**Calculated density of states near the Fermi level, degree of spin polarisation near the Fermi level and net spin moment per atom for crystals that contain aluminium**

The table lists density of states near the Fermi level, degree of spin polarisation near the Fermi level and net spin moment per atom for 10 crystals that contain aluminium, calculated with LDA in SIESTA. All geometries come from a prior relaxation with PBE. Unlike the other columns, mean atomic mass follows directly from the formula.

| crystal | structure | mean atomic mass (u) | DOS within 0.2 eV of the Fermi level (states/eV per atom) | degree of spin polarisation (%) | net moment per atom (μB) |
|---|---|---|---|---|---|
| AlCo4Si | P-6m2 | 48.5 | 1.6 | 35.1 | 0.2 |
| Al5Co3Ir2 | P-6m2 | 69.6 | 1.1 | 7.8 | 0.3 |
| AlCoNi | Cm | 48.2 | 1.0 | 12.7 | 0.1 |
| Al5Co3Ni2 | P-6m2 | 42.9 | 0.9 | 59.0 | 0.5 |
| TiAl2Ir | I4/mmm | 73.5 | 0.9 | 70.5 | 0.3 |
| Al2Ni3Pt3 | Pmmm | 101.9 | 0.9 | 22.4 | 0.1 |
| TiAl2Pt | Heusler | 74.2 | 0.9 | 41.5 | 0.5 |
| Mn2AlGa2 | Cmmm | 55.3 | 0.7 | 29.1 | 1.0 |
| MnAl4CoNi4 | P4mm | 45.7 | 0.5 | 9.3 | 0.4 |
| MnAlAu2 | Heusler | 119.0 | 0.4 | 26.2 | 1.0 |

The 3 crystals that contain manganese have a mean net spin moment per atom of 0.8 μB, the others one of 0.3 μB. A larger net spin moment per atom tends to go with a lower density of states near the Fermi level in this set. Counterexample: Al5Co3Ir2, net spin moment per atom 0.3 μB, density of states near the Fermi level 1.1 states/eV per atom, against Al2Ni3Pt3, net spin moment per atom 0.1 μB, density of states near the Fermi level 0.9 states/eV per atom. The net spin moment per atom is larger for Al5Co3Ir2, the density of states near the Fermi level higher.